The Fermi velocity, lattice parameter c and mean nearest-neighbour distance of crystals of space group I4/mmm that contain silicon

The values in the table come from LDA calculations in CP2K 2026.2 and give the Fermi velocity, lattice parameter c and mean nearest-neighbour distance of 6 crystals of space group I4/mmm that contain silicon.

```
crystal  mean Fermi velocity (×10⁵ m/s)   c (Å)  mean nearest-neighbour distance (Å)
Si2Pb                            11.292  10.693                                 2.65
Si2Ge                            14.088   9.040                                 2.61
Si2C                              7.425   8.608                                 1.73
TiSi2                             4.259   8.229                                 2.60
MnSi2                             4.031   7.242                                 2.39
Cu3Si                             9.137   7.101                                 2.52
```

The Fermi velocity is highest for Si2Ge, at 14.088 ×10⁵ m/s, and lowest for MnSi2, at 4.031 ×10⁵ m/s. In most cases, a crystal with a larger mean nearest-neighbour distance also has a higher Fermi velocity.

The tendency does not hold for Si2Pb and Si2Ge. With 2.65 Å against 2.61 Å, Si2Pb has the larger mean nearest-neighbour distance, yet its Fermi velocity is lower: 11.292 ×10⁵ m/s against 14.088 ×10⁵ m/s. Although Si2Ge and TiSi2 share almost the same mean nearest-neighbour distance (2.61 Å and 2.60 Å), their Fermi velocity is clearly different, 14.088 ×10⁵ m/s and 4.259 ×10⁵ m/s.